Data for crystals of space group Cmmm: minimum direct gaps

I used VASP 6.6.1 with LAK to calculate the minimum direct gaps of 16 crystals of space group Cmmm. The table collects the results. All calculations start from structures that I relaxed earlier with PBEsol. I did not calculate the mean atomic mass. It follows directly from the formula of each crystal.

<table>
<tr><th>crystal</th><th>minimum direct gap (eV)</th><th>mean atomic mass (u)</th></tr>
<tr><td>Si3SnO8</td><td>4.542</td><td>27.6</td></tr>
<tr><td>Zr3GeO8</td><td>3.062</td><td>39.5</td></tr>
<tr><td>TaAsO4</td><td>1.330</td><td>53.3</td></tr>
<tr><td>Mg4TeSeS2</td><td>1.882</td><td>46.0</td></tr>
<tr><td>MgPt3O6</td><td>0.593</td><td>70.6</td></tr>
<tr><td>NbBiO4</td><td>1.778</td><td>61.0</td></tr>
<tr><td>BaCd2S3</td><td>0.960</td><td>76.4</td></tr>
<tr><td>La2YAl3O9</td><td>4.208</td><td>39.4</td></tr>
<tr><td>TiTeO4</td><td>1.103</td><td>39.9</td></tr>
<tr><td>ZrHfO4</td><td>4.311</td><td>55.6</td></tr>
<tr><td>AlCuCl4</td><td>1.986</td><td>38.7</td></tr>
<tr><td>Ti3GeO8</td><td>2.144</td><td>28.7</td></tr>
<tr><td>Ti2SnPb3O9</td><td>2.981</td><td>65.3</td></tr>
<tr><td>V2O5</td><td>0.969</td><td>26.0</td></tr>
<tr><td>SnSiO4</td><td>3.213</td><td>35.1</td></tr>
<tr><td>BaSrHf2O6</td><td>4.623</td><td>67.8</td></tr>
</table>

No crystal here has a minimum direct gap above that of BaSrHf2O6 (4.623 eV) or below that of MgPt3O6 (0.593 eV). Knowing the minimum direct gap of a crystal in this table tells little about its mean atomic mass.